For 10 films with (10-10) faces, the table gives the surface energy and work function. These values come from calculations with PBE, carried out in GPAW.

```json
[
  {"crystal": "Fe2Si(10-10)", "crystal structure": "P-3m1", "film": "10.2 Å", "surface energy (J/m²)": 2.144, "work function (eV)": 4.61},
  {"crystal": "HfSi(10-10)", "crystal structure": "NiAs type", "film": "9.7 Å", "surface energy (J/m²)": 1.352, "work function (eV)": 4.47},
  {"crystal": "ZrGe(10-10)", "crystal structure": "NiAs type", "film": "13.2 Å", "surface energy (J/m²)": 1.137, "work function (eV)": 4.31},
  {"crystal": "GePb2C(10-10)", "crystal structure": "P6_3mc", "film": "7.1 Å", "surface energy (J/m²)": 0.369, "work function (eV)": 4.26},
  {"crystal": "NiPdBi2(10-10)", "crystal structure": "P-3m1", "film": "14.7 Å", "surface energy (J/m²)": 0.639, "work function (eV)": 4.16},
  {"crystal": "AlGa(10-10)", "crystal structure": "R-3m", "film": "10.1 Å", "surface energy (J/m²)": 0.573, "work function (eV)": 4.07},
  {"crystal": "HfTiN2(10-10)", "crystal structure": "P-3m1", "film": "10.7 Å", "surface energy (J/m²)": 1.649, "work function (eV)": 4.04},
  {"crystal": "Al(10-10)", "crystal structure": "hcp", "film": "4.9 Å", "surface energy (J/m²)": 0.726, "work function (eV)": 3.98},
  {"crystal": "ZrTiN2(10-10)", "crystal structure": "R-3m", "film": "4.5 Å", "surface energy (J/m²)": 2.549, "work function (eV)": 3.92},
  {"crystal": "ZrN(10-10)", "crystal structure": "NiAs type", "film": "13.8 Å", "surface energy (J/m²)": 2.062, "work function (eV)": 3.40}
]
```

Of all the crystals listed, ZrTiN2(10-10) has the highest surface energy (2.549 J/m²) and GePb2C(10-10) the lowest (0.369 J/m²). Knowing the surface energy of a crystal in this table tells us little about its work function. Among the crystals, 3 contain nitrogen. Their mean surface energy is 2.087 J/m², whereas that of the others is 0.991 J/m².